For each of 10 crystals of space group I-4m2, the table gives the formation energy and effective hole mass as calculated with PBE+D4 in CP2K.

<table>
<tr><th>crystal</th><th>formation energy (eV/atom)</th><th>hole mass (mₑ)</th></tr>
<tr><td>MgZn2Se3</td><td>−0.86</td><td>0.301</td></tr>
<tr><td>Al3SbAs2</td><td>−0.28</td><td>0.212</td></tr>
<tr><td>MgZn2S3</td><td>−1.13</td><td>0.449</td></tr>
<tr><td>MgZn2Se2S</td><td>−0.91</td><td>0.342</td></tr>
<tr><td>K5BaSrSb3</td><td>−0.52</td><td>0.504</td></tr>
<tr><td>AlGa2SbAs2</td><td>−0.25</td><td>0.076</td></tr>
<tr><td>AlGa2As2P</td><td>−0.38</td><td>0.173</td></tr>
<tr><td>MgZn2O3</td><td>−1.85</td><td>0.654</td></tr>
<tr><td>Zn2HgSe2S</td><td>−0.57</td><td>0.127</td></tr>
<tr><td>Al3AsP2</td><td>−0.55</td><td>0.315</td></tr>
</table>

Of the crystals listed, AlGa2SbAs2 has the highest formation energy (−0.25 eV/atom) and MgZn2O3 the lowest formation energy (−1.85 eV/atom). There is a general tendency for a larger effective hole mass to be accompanied by a lower formation energy. K5BaSrSb3 is an exception: its effective hole mass is larger than that of MgZn2Se3 (0.504 mₑ against 0.301 mₑ), yet its formation energy is higher (−0.52 eV/atom against −0.86 eV/atom). Another exception is found for Al3SbAs2 and Zn2HgSe2S. Of the two, Al3SbAs2 has the larger effective hole mass, at 0.212 mₑ against 0.127 mₑ, but its formation energy (−0.28 eV/atom) is higher than that of Zn2HgSe2S (−0.57 eV/atom). Of the crystals listed, 4 contain magnesium. Their mean formation energy is −1.19 eV/atom, compared with −0.42 eV/atom for the others.